Crystals that contain silicon: density and effective electron mass

I ran PBEsol calculations in GPAW on 8 crystals that contain silicon, and the table below collects their density and effective electron mass. Mean atomic masses come from the chemical formulas and are not part of the computed results.

```
crystal     structure  density (g/cm³)  mean atomic mass (u)  electron mass (mₑ)
MgSiAs2        Pna2_1            3.571                    51               0.374
SnSiO3            R3m            6.447                    39               0.318
MgSiSb2        Pna2_1            4.120                    74               0.356
SiGeO4         C222_1            3.152                    27               0.523
Si3SnSe4S4         P1            3.572                    54               0.384
SiGeCO6            P2            3.124                    23               0.672
Rb2SiF6         Fm-3m            3.494                    35               0.528
Si7SnC8            Cm            3.877                    26               0.293
```

For effective electron mass, the range runs from 0.293 mₑ for Si7SnC8 up to 0.672 mₑ for SiGeCO6. I see a tendency for a higher density to go with a smaller effective electron mass. It is not without exceptions.

I note an exception in SnSiO3 and Si7SnC8. The density is 6.447 g/cm³ for SnSiO3 and 3.877 g/cm³ for Si7SnC8, and the effective electron mass is 0.318 mₑ and 0.293 mₑ, so the effective electron mass of SnSiO3 is larger. Averaged over the 3 crystals that contain tin, the effective electron mass is 0.332 mₑ, against 0.491 mₑ for the rest.